The following table holds calculated maximum atomic spin moment and maximum gap near the Fermi level for 14 point defects in crystals that contain titanium. The unnamed code was used with HSE06 for all of them. The crystal structures were relaxed beforehand with PBE.

```
crystal     crystal structure                                                                 defect  max. spin moment of an atom (μB)  max. gap near the Fermi level (eV)
BaSr2Ti3O9              P-3m1                                             Sb-doped, cell of 45 atoms                             0.113                                3.34
ZrTi2Pb3O9               Cmm2                                             Sb-doped, cell of 30 atoms                             0.114                                1.50
SrTiO3                    R3m                                             Bi-doped, cell of 35 atoms                             0.136                                1.59
TiPN3                    Amm2                                              C-doped, cell of 30 atoms                             0.307                                1.34
Ba3HfTi2O9               Pmm2                      Hf-on-Ba antisite (site 2 of 2), cell of 30 atoms                             0.325                                3.08
TiO2                 P4_2/mnm                                             Ag-doped, cell of 48 atoms                             0.371                                1.52
TiZnO3                 Pna2_1                                             Al-doped, cell of 40 atoms                             0.453                                3.85
BaTiO3                   Cmm2  Ti vacancy, +2.4% biaxial strain in the (110) plane, cell of 29 atoms                             0.586                                2.17
Ba2SrTi3O9               P4mm                             Ti vacancy (site 1 of 3), cell of 29 atoms                             0.638                                1.02
Zr3TiO8                 I-42m                                      Li interstitial, cell of 25 atoms                             0.660                                3.33
ZrHfTi2O8                Pmm2                                             In-doped, cell of 24 atoms                             0.765                                1.67
Zr2HfTiO8                  Pm                             Zr vacancy (site 1 of 2), cell of 23 atoms                             0.904                                1.51
ZrTi3O8                  C222                             Ti vacancy (site 2 of 2), cell of 35 atoms                             1.122                                2.21
TiMn2SnO6                  R3                                             Bi-doped, cell of 40 atoms                             4.210                                1.87
```

The maximum atomic spin moment ranges from 0.113 μB for Sb-doped BaSr2Ti3O9 to 4.210 μB for Bi-doped TiMn2SnO6. In this table the maximum atomic spin moment and the maximum gap near the Fermi level show no clear relation. Compare Sb-doped BaSr2Ti3O9 with Sb-doped ZrTi2Pb3O9. The maximum atomic spin moment is almost equal, 0.113 μB against 0.114 μB. The maximum gap near the Fermi level is not, 3.34 eV against 1.50 eV.